## Computed mean nearest-neighbour distance, surface energy and electron affinity: films that contain selenium

Listed below are 11 films that contain selenium together with their mean nearest-neighbour distance, surface energy and electron affinity. All values were calculated with LDA using SIESTA.

| crystal | crystal structure | film | mean nearest-neighbour distance (Å) | surface energy (J/m²) | electron affinity (eV) |
|---|---|---|---|---|---|
| SrSe(110) | rock salt | 11.0 Å | 3.005 | 0.98 | 2.1 |
| Zn2SeS(11-20) | R3m | 7.9 Å | 2.305 | 0.64 | 3.6 |
| SnPbTeSe(100) | P4/nmm | 6.6 Å | 2.820 | 0.58 | 4.3 |
| MgZnSeS(11-20) | P3m1 | 8.1 Å | 2.360 | 0.54 | 3.5 |
| ZnSe(11-20) | wurtzite | 7.9 Å | 2.395 | 0.53 | 3.7 |
| Zn2TeSe(11-20) | R3m | 6.2 Å | 2.459 | 0.50 | 3.9 |
| GeSnSe2(110) | Cmc2_1 | 12.5 Å | 2.635 | 0.43 | 4.1 |
| CdHgSeS(11-20) | R3m | 8.5 Å | 2.507 | 0.42 | 4.7 |
| Cd2TeSe(100) | Pmn2_1 | 8.9 Å | 2.638 | 0.40 | 4.2 |
| HgSe(110) | zinc blende | 17.4 Å | 2.591 | 0.36 | 5.2 |
| ZnHgTeSe(11-20) | P3m1 | 8.5 Å | 2.526 | 0.24 | 4.0 |

For HgSe(110), an electron affinity of 5.2 eV is calculated, which is the largest in the table. The smallest electron affinity is that of SrSe(110), 2.1 eV. Crystals with a higher surface energy tend to have a smaller electron affinity. An exception is found for SnPbTeSe(100) and Zn2TeSe(11-20): the surface energy of SnPbTeSe(100) is higher (0.58 J/m² against 0.50 J/m²), yet its electron affinity is larger (4.3 eV against 3.9 eV).